This table contains calculated maximum atomic spin moment and formation energy for 8 crystals that contain iron. Method: PBE. Code: VASP.

| crystal | max. spin moment of an atom (μB) | formation energy (eV/atom) |
|---|---|---|
| VFeSi (Pnma) | 0.21 | −0.477 |
| FeCo3B4 (Pm) | 1.02 | −0.382 |
| FeB (Cmcm) | 1.45 | −0.375 |
| FePd3Sn2 (Pnma) | 2.78 | −0.278 |
| Y5Fe8Ni2 (I-4) | 2.17 | −0.137 |
| Mn4FeC2 (P1) | 1.97 | −0.028 |
| CaMg2GaFe2 (P2_1/m) | 2.21 | 0.079 |
| CdFe (P6/mmm) | 2.53 | 0.396 |

Crystals with a larger maximum atomic spin moment tend to have a higher formation energy. The trend does not hold for FePd3Sn2 relative to Mn4FeC2: maximum atomic spin moment 2.78 μB against 1.97 μB, formation energy −0.278 eV/atom against −0.028 eV/atom. The crystal with the larger maximum atomic spin moment thus has the lower formation energy. Of the crystals listed, FePd3Sn2 has the largest maximum atomic spin moment (2.78 μB) and VFeSi the smallest (0.21 μB).